Below are 16 crystals of space group P4/mmm with their shear modulus, mean nearest-neighbour distance and transverse speed of sound. All values were calculated with PET-OMAD-S in UPET 0.3.1.

| crystal | shear modulus (GPa) | mean nearest-neighbour distance (Å) | transverse speed of sound (km/s) |
|---|---|---|---|
| TiVC2 | 171 | 2.10 | 5.576 |
| TiAlC2 | 83 | 2.14 | 4.462 |
| HfAlC2 | 109 | 2.22 | 3.594 |
| HfTaCN | 152 | 2.23 | 3.263 |
| ZrHfCN | 161 | 2.29 | 3.968 |
| KNaH2 | 13 | 2.63 | 2.999 |
| NbAlIr2 | 117 | 2.63 | 2.840 |
| TiGa | 61 | 2.77 | 3.080 |
| Sc2SbP | 46 | 2.78 | 3.116 |
| TaIr | 107 | 2.78 | 2.325 |
| InAg6Pb | 18 | 2.93 | 1.302 |
| Y2SbP | 44 | 2.94 | 2.845 |
| ZrTi | 19 | 2.96 | 1.772 |
| ZrAl | 53 | 2.98 | 3.184 |
| BaCaS2 | 30 | 3.03 | 2.889 |
| K4TeSe | 8 | 3.36 | 1.796 |

Broadly, the larger the mean nearest-neighbour distance, the lower the transverse speed of sound, though the rule is not strict. The trend breaks down for ZrAl and NbAlIr2. Although ZrAl has the larger mean nearest-neighbour distance of the two (2.98 Å and 2.63 Å), its transverse speed of sound is higher than that of NbAlIr2 (3.184 km/s and 2.840 km/s). Likewise, BaCaS2 has a mean nearest-neighbour distance of 3.03 Å and InAg6Pb one of 2.93 Å, so the mean nearest-neighbour distance of BaCaS2 is larger. Even so, the transverse speed of sound of BaCaS2 (2.889 km/s) is higher than that of InAg6Pb (1.302 km/s). Split the table into the 5 crystals that contain carbon and the rest, and the mean transverse speed of sound is 4.173 km/s in the first group and 2.559 km/s in the second.